Films with (001) faces, computed ionisation energy, surface energy and mean nearest-neighbour distance

For 10 films with (001) faces, the ionisation energy, surface energy and mean nearest-neighbour distance were calculated with PBE using CP2K. The results are collected in the following table.

<table>
<tr><th>crystal</th><th>crystal structure</th><th>film</th><th>ionisation energy (eV)</th><th>surface energy (J/m²)</th><th>mean nearest-neighbour distance (Å)</th></tr>
<tr><td>Cs2CdF4(001)</td><td>I4/mmm</td><td>14.9 Å</td><td>5.50</td><td>0.11</td><td>2.5119</td></tr>
<tr><td>PbCO3(001)</td><td>Pnma</td><td>17.1 Å</td><td>5.81</td><td>0.29</td><td>1.5542</td></tr>
<tr><td>SrO(001)</td><td>rock salt</td><td>10.4 Å</td><td>3.52</td><td>0.52</td><td>2.5272</td></tr>
<tr><td>ZnO(001)</td><td>rock salt</td><td>6.4 Å</td><td>5.20</td><td>0.60</td><td>2.1549</td></tr>
<tr><td>MgO(001)</td><td>rock salt</td><td>6.3 Å</td><td>5.04</td><td>0.95</td><td>2.1416</td></tr>
<tr><td>HfO2(001)</td><td>I4_1/amd</td><td>5.2 Å</td><td>5.90</td><td>1.25</td><td>2.0523</td></tr>
<tr><td>LuTaO4(001)</td><td>P2/c</td><td>10.5 Å</td><td>6.57</td><td>1.27</td><td>1.9375</td></tr>
<tr><td>TaNO(001)</td><td>P2_1/c</td><td>7.6 Å</td><td>6.98</td><td>1.54</td><td>1.9361</td></tr>
<tr><td>RhO2(001)</td><td>rutile</td><td>6.2 Å</td><td>5.60</td><td>1.72</td><td>1.9073</td></tr>
<tr><td>GeO2(001)</td><td>rutile</td><td>7.2 Å</td><td>7.07</td><td>2.04</td><td>1.8555</td></tr>
</table>

Crystals with a higher ionisation energy tend to have a smaller mean nearest-neighbour distance. TaNO(001) and PbCO3(001) run against this tendency. TaNO(001) has the higher ionisation energy of the two (6.98 eV against 5.81 eV), yet its mean nearest-neighbour distance is larger (1.9361 Å against 1.5542 Å). SrO(001) shows the largest mean nearest-neighbour distance, 2.5272 Å, whereas PbCO3(001) shows the smallest, 1.5542 Å. With values of 5.50 eV and 5.60 eV, Cs2CdF4(001) and RhO2(001) hardly differ in ionisation energy. Their mean nearest-neighbour distance, however, is 2.5119 Å and 1.9073 Å respectively.